Using SIESTA 5.4.2 at the AM05 level, the volume per atom and effective hole mass were computed for 6 crystals that contain beryllium, and the table below reports them.

| crystal | volume per atom (Å³) | hole mass (mₑ) |
|---|---|---|
| MgBeO2 (P3m1) | 9.663 | 1.27 |
| ZnBe3SO3 (Pm) | 10.008 | 0.58 |
| ZnBeS2 (R3m) | 16.888 | 0.47 |
| Be2TeS (P-4m2) | 17.831 | 0.32 |
| BeCd3Te2Se2 (P3m1) | 28.788 | 0.23 |
| NaBeAs (half-Heusler) | 16.132 | 0.22 |

Looking at the effective hole mass column, MgBeO2 stands at the top with 1.27 mₑ, whereas NaBeAs, at 0.22 mₑ, has the smallest effective hole mass of the table. Across the table, crystals with a larger volume per atom mostly have a smaller effective hole mass, although the link is not strict. A counterexample appears with Be2TeS and NaBeAs: with 17.831 Å³ against 16.132 Å³, Be2TeS has the larger volume per atom, and still its effective hole mass is larger, at 0.32 mₑ compared with 0.22 mₑ.